Using GPAW 26.7.0 at the PW91 level, we calculated the Fermi velocity, elastic constant C12 and elastic constant C11 of 8 crystals of two elements. The values are listed below. The mean atomic mass is determined by the formula and does not depend on the calculations.

| crystal | mean Fermi velocity (×10⁵ m/s) | mean atomic mass (u) | C12 (GPa) | C11 (GPa) |
|---|---|---|---|---|
| Li3In (Fm-3m) | 8.356 | 33.9 | 22 | 33 |
| Li3Pb (Fm-3m) | 8.175 | 57.0 | 22 | 34 |
| BiSe (rock salt) | 9.465 | 144.0 | 30 | 110 |
| LiAl3 (Cu3Au type) | 11.577 | 22.0 | 33 | 121 |
| NiSi2 (fluorite) | 6.905 | 38.3 | 125 | 178 |
| YSe (rock salt) | 8.123 | 83.9 | 22 | 196 |
| YPt3 (Cu3Au type) | 4.009 | 168.5 | 135 | 239 |
| NiMo3 (Cu3Au type) | 5.036 | 86.6 | 216 | 287 |

The highest elastic constant C11 here is that of NiMo3, 287 GPa, and the lowest is found for Li3In, 33 GPa. On the whole, the elastic constant C11 is higher where the elastic constant C12 is higher. Compare BiSe with YSe: BiSe has the higher elastic constant C12 (30 GPa against 22 GPa) but the lower elastic constant C11 (110 GPa against 196 GPa).